On the density, volume per atom and formation energy of crystals of two elements

The following table lists 9 crystals of two elements together with their density, volume per atom and formation energy, values that were obtained from PBE calculations carried out in CP2K 2026.2. The column of mean atomic masses stands apart from the rest, as these values follow from the formula rather than from the calculations.

```
crystal   structure  mean atomic mass (u)  density (g/cm³)  volume per atom (Å³)  formation energy (eV/atom)
Pb3C          P-4m2                158.40            9.011                  29.2                       0.866
Si3Ge2           Cm                 45.90            3.509                  21.7                       0.022
Si5Ge3         P3m1                 44.79            3.440                  21.6                       0.041
TiNb3          P2/m                 81.65            7.590                  17.9                       0.006
AgPt      NiAs type                151.48           15.305                  16.4                      -0.038
NbIr3    Cu3Au type                167.39           18.491                  15.0                      -0.601
Ti2N       I4_1/amd                 36.58            4.764                  12.8                      -1.351
NbC            Cmcm                 52.46            7.004                  12.4                      -0.265
Ni3Pd         Fm-3m                 70.62            9.462                  12.4                       0.118
```

Within this set, NbIr3 has the highest density, at 18.491 g/cm³, whereas Si5Ge3 has the lowest density, at 3.440 g/cm³. As a rough tendency, rather than a strict rule, the mean atomic mass is higher for those crystals whose density is higher.

The comparison between AgPt and Pb3C does not fit this picture. The density of AgPt is 15.305 g/cm³, higher than the 9.011 g/cm³ of Pb3C, but the mean atomic mass of AgPt is lower, at 151.48 u compared with 158.40 u. Although the atoms of Pb3C are heavier, it is the less dense of the two, because they take up more room, with a volume per atom of 29.2 Å³ against 16.4 Å³ for AgPt.